# The distance to the site's neighbours, maximum atomic spin moment and maximum gap near the Fermi level of point defects in crystals that contain lithium

We have now completed r2SCAN calculations in the unnamed plane-wave code for 12 point defects in crystals that contain lithium, and the table below gives the resulting distance to the site's neighbours, maximum atomic spin moment and maximum gap near the Fermi level for each of them.

| crystal | crystal structure | defect | mean distance to neighbours (Å) | max. spin moment of an atom (μB) | max. gap near the Fermi level (eV) |
|---|---|---|---|---|---|
| Li2PdO2 | Immm | F-doped, cell of 45 atoms | 2.07 | 0.284 | 0.5 |
| LiLa2FeO6 | R-3 | Hf-doped, cell of 40 atoms | 2.44 | 2.398 | 1.0 |
| Li4HN | I4_1/a | C-doped, cell of 60 atoms | 2.14 | 0.484 | 1.0 |
| LiTaO3 | R3c | Co-doped, cell of 40 atoms | 1.93 | 2.543 | 1.2 |
| LiO | P6_3/mmc | Zn-doped, cell of 72 atoms | 2.10 | 0.081 | 1.7 |
| LiNbO3 | R-3 | Ni-doped, cell of 40 atoms | 2.12 | 1.397 | 2.0 |
| Li2GeO3 | Cmc2_1 | F-doped, cell of 36 atoms | 1.98 | 0.137 | 2.1 |
| Li2CrO4 | Cmcm | 25% V | 1.71 | 0.258 | 2.5 |
| Li2O | antifluorite | 2.5% Cd | 2.27 | 0.121 | 3.6 |
| Na4Li2MnCl8 | I4/mmm | Br-doped, cell of 30 atoms | 2.81 | 4.455 | 3.7 |
| Li2PNO2 | Cmc2_1 | 25% C | 1.73 | 0.373 | 4.1 |
| LiF | rock salt | Zn-doped, cell of 54 atoms | 2.21 | 0.230 | 6.0 |

Knowing the maximum gap near the Fermi level of a crystal in this table tells us little about its maximum atomic spin moment. For the rest of the table the mean maximum gap near the Fermi level is 3.6 eV, whereas for the 9 crystals that contain oxygen it is 2.1 eV.